### Degree of spin polarisation near the Fermi level and maximum atomic spin moment for crystals of two elements

Calculated values (PBE, CP2K) of the degree of spin polarisation near the Fermi level and maximum atomic spin moment are tabulated for 8 crystals of two elements. Geometries: relaxed earlier with PBEsol.

```
crystal              degree of spin polarisation (%)  max. spin moment of an atom (μB)
ScFe2 (cubic Laves)                               27                              1.76
MnFe3 (P4/mmm)                                    40                              2.39
MnAu2 (I4/mmm)                                     2                              4.29
CoSi (CsCl type)                                  59                              0.64
Fe5Ni (C2/m)                                      45                              2.59
NiAg (I4_1/amd)                                   65                              0.33
VO2 (I4_1/amd)                                    99                              1.20
LuCo2 (cubic Laves)                               60                              1.12
```

A tendency is seen for the degree of spin polarisation near the Fermi level to be lower in crystals whose maximum atomic spin moment is larger. Against the tendency, the degree of spin polarisation near the Fermi level of Fe5Ni is higher than that of ScFe2 (45 % against 27 %), although Fe5Ni has the larger maximum atomic spin moment (2.59 μB against 1.76 μB).

An exception is also observed between VO2 and CoSi. With maximum atomic spin moment values of 1.20 μB and 0.64 μB, the larger maximum atomic spin moment belongs to VO2. However, the degree of spin polarisation near the Fermi level of VO2 (99 %) is higher than that of CoSi (59 %). Of all entries, the maximum atomic spin moment is largest for MnAu2, at 4.29 μB, and smallest for NiAg, at 0.33 μB.